The following volume per atom, maximum zone-centre phonon frequency without LO shift and Poisson's ratio values were obtained from SevenNet calculations with SevenNet-0+D3(BJ). The set comprised 8 crystals of three elements.

```json
[
  {"crystal": "BaSi2O5", "structure": "C2/m", "volume per atom (Å³)": 11.3, "max. phonon at Γ, no LO shift (cm⁻¹)": 1006, "Poisson's ratio": 0.273},
  {"crystal": "Al2InN3", "structure": "Immm", "volume per atom (Å³)": 9.8, "max. phonon at Γ, no LO shift (cm⁻¹)": 694, "Poisson's ratio": 0.241},
  {"crystal": "Zr2N2O", "structure": "I4/mmm", "volume per atom (Å³)": 18.0, "max. phonon at Γ, no LO shift (cm⁻¹)": 683, "Poisson's ratio": 0.413},
  {"crystal": "Zn3CdO4", "structure": "Cm", "volume per atom (Å³)": 13.2, "max. phonon at Γ, no LO shift (cm⁻¹)": 525, "Poisson's ratio": 0.391},
  {"crystal": "AlGa4P5", "structure": "R3m", "volume per atom (Å³)": 20.2, "max. phonon at Γ, no LO shift (cm⁻¹)": 392, "Poisson's ratio": 0.347},
  {"crystal": "GaSBr", "structure": "Pmmn", "volume per atom (Å³)": 23.5, "max. phonon at Γ, no LO shift (cm⁻¹)": 279, "Poisson's ratio": 0.243},
  {"crystal": "CaZnCl4", "structure": "P2/m", "volume per atom (Å³)": 24.2, "max. phonon at Γ, no LO shift (cm⁻¹)": 276, "Poisson's ratio": 0.285},
  {"crystal": "Bi3SbS6", "structure": "R3m", "volume per atom (Å³)": 25.0, "max. phonon at Γ, no LO shift (cm⁻¹)": 262, "Poisson's ratio": 0.326}
]
```

The Poisson's ratio did not follow the volume per atom in any evident way. The highest Poisson's ratio in the table belonged to Zr2N2O, at 0.413, and the lowest to Al2InN3, at 0.241.